Below are 10 crystals that contain gold. For each one, the table shows the minimum direct gap, Poisson's ratio, longitudinal speed of sound and Young's modulus that come out of our r2SCAN calculations in the unnamed plane-wave code.

\begin{tabular}{lrrrrr}
\hline
crystal & structure & minimum direct gap (eV) & Poisson's ratio & longitudinal speed of sound (km/s) & Young's modulus (GPa) \\
\hline
AlInAu2O4 & R-3m & 1.9 & 0.3652 & 4.82 & 130.6 \\
In2Au2SeS3 & C2 & 1.8 & 0.2753 & 2.45 & 30.9 \\
ScAuO2 & R-3m & 2.3 & 0.3654 & 5.04 & 121.1 \\
Cs2CuAuO2 & C2/m & 1.4 & 0.3580 & 2.29 & 17.3 \\
AlGaAu2O4 & R-3m & 2.2 & 0.3378 & 5.28 & 181.8 \\
InAu7O4 & C2/m & 0.9 & 0.4707 & 2.73 & 14.1 \\
Rb2CuAuO2 & C2/m & 1.3 & 0.3437 & 2.53 & 20.6 \\
NaAuO & Cmme & 2.1 & 0.4357 & 2.84 & 18.7 \\
ScAuSn & half-Heusler & 1.5 & 0.2836 & 4.36 & 130.5 \\
Tl2CuAuO2 & C2/m & 1.4 & 0.3920 & 1.79 & 14.0 \\
\hline
\end{tabular}

Of all these crystals, InAu7O4 shows the smallest minimum direct gap at 0.9 eV, while ScAuO2 reaches 2.3 eV, the largest minimum direct gap here. If we compare any two crystals, the one with the larger minimum direct gap most often has the higher longitudinal speed of sound as well. Compare Cs2CuAuO2 with InAu7O4. With 1.4 eV against 0.9 eV, Cs2CuAuO2 has the larger minimum direct gap, yet its longitudinal speed of sound of 2.29 km/s comes out lower than the 2.73 km/s we find for InAu7O4.